Calculated density of states near the Fermi level and maximum atomic spin moment, crystals of space group P4/mmm

The table lists density of states near the Fermi level and maximum atomic spin moment for 13 crystals of space group P4/mmm. I calculated all values with PBEsol in SIESTA.

```
crystal    DOS within 0.2 eV of the Fermi level (states/eV per atom)  max. spin moment of an atom (μB)
Sr2TiRuO6                                                        0.4                              0.00
VCrCN                                                            0.8                              1.25
Sc2GaCo                                                          0.6                              0.57
Fe3Pd4Pt                                                         0.8                              3.07
K2LiFeH6                                                         0.5                              2.30
ZrVN2                                                            0.7                              0.90
Mn6ZnInC2                                                        1.0                              1.93
GaFe3Co4                                                         0.5                              2.75
Mn2ZnAl                                                          0.7                              2.63
BaFeSn2O6                                                        0.4                              3.71
Fe2Co5Ni                                                         1.1                              2.44
Mn6ZnGaC2                                                        0.8                              2.28
VCd2Ge                                                           0.9                              2.06
```

The density of states near the Fermi level does not track the maximum atomic spin moment here, as far as I can see. Crystals that contain carbon (3 of them) show a mean density of states near the Fermi level of 0.9 states/eV per atom. The others show 0.7 states/eV per atom.